## Calculated volume per atom and band gap of crystals of space group C2/m that contain oxygen

The table below gives the volume per atom and band gap of 10 crystals of space group C2/m that contain oxygen, as calculated with LDA in GPAW. The mean atomic mass is not a result of the calculations. It follows directly from the chemical formula.

```
crystal    volume per atom (Å³)  band gap (eV)  mean atomic mass (u)
Ba4HfSnO8                  15.9           3.35                 69.61
In2Ge2O7                   12.7           2.15                 44.26
Y2Si2O7                    12.6           4.85                 31.45
Sc2Ti2O7                   12.6           3.67                 27.06
Lu2Si2O7                   12.3           4.63                 47.10
V2Mn2O7                    11.5           0.00                 29.43
Sc2Si2O7                   11.2           4.42                 23.46
Mn3Cd2O8                   10.7           0.35                 39.82
AlGaO3                     10.0           3.37                 28.94
Al2O3                       9.3           4.76                 20.39
```

Taken as a whole, the table shows a larger volume per atom for crystals whose mean atomic mass is higher. An exception is found in Mn3Cd2O8 and Sc2Ti2O7. The mean atomic mass of Mn3Cd2O8 is higher (39.82 u against 27.06 u), but its volume per atom, at 10.7 Å³, is smaller than that of Sc2Ti2O7, at 12.6 Å³. A further exception is found in AlGaO3 and Sc2Si2O7: AlGaO3 has the higher mean atomic mass (28.94 u against 23.46 u), yet its volume per atom (10.0 Å³) is smaller than that of Sc2Si2O7 (11.2 Å³). At the upper end of the range in volume per atom stands Ba4HfSnO8, with 15.9 Å³. At the lower end stands Al2O3, with 9.3 Å³.

With LDA, calculated band gaps generally fall below those found by measurement. Volumes calculated with LDA are generally a little smaller than measured values, so the resulting densities are slightly too high.